The density and band gap of selected crystals of space group C2, as calculated

Each row of the table corresponds to one of 9 crystals of space group C2 and gives its density and band gap. The values were calculated with PBE using VASP 6.6.1.

| crystal | density (g/cm³) | band gap (eV) |
|---|---|---|
| CdHg5Te6 | 7.749 | 0.576 |
| Lu2Y2SO5 | 6.580 | 3.545 |
| Si3GeO8 | 2.565 | 4.655 |
| Ti3Pb3S2O2 | 7.093 | 0.000 |
| LaLuNb2O8 | 6.642 | 3.700 |
| Ga4P3F3 | 4.029 | 0.717 |
| TiSi3O8 | 2.049 | 4.336 |
| ScTaGe2Pb2 | 10.278 | 0.000 |
| Sn3TeSeS | 5.670 | 0.000 |

The density is highest for ScTaGe2Pb2, with 10.278 g/cm³, and lowest for TiSi3O8, with 2.049 g/cm³. Looking at the band gap and the density side by side, one tends to fall as the other rises: a larger band gap mostly comes with a lower density.

One departure from this trend is CdHg5Te6: its band gap of 0.576 eV is larger than that of Sn3TeSeS (0.000 eV), yet its density, 7.749 g/cm³, is higher than the 5.670 g/cm³ of Sn3TeSeS. The same kind of departure appears when LaLuNb2O8 is compared with Ga4P3F3. The band gap of LaLuNb2O8 is larger, at 3.700 eV versus 0.717 eV, while its density is higher, at 6.642 g/cm³ versus 4.029 g/cm³.

These results do not establish that all of the crystals can be made. Some of them exist only on paper.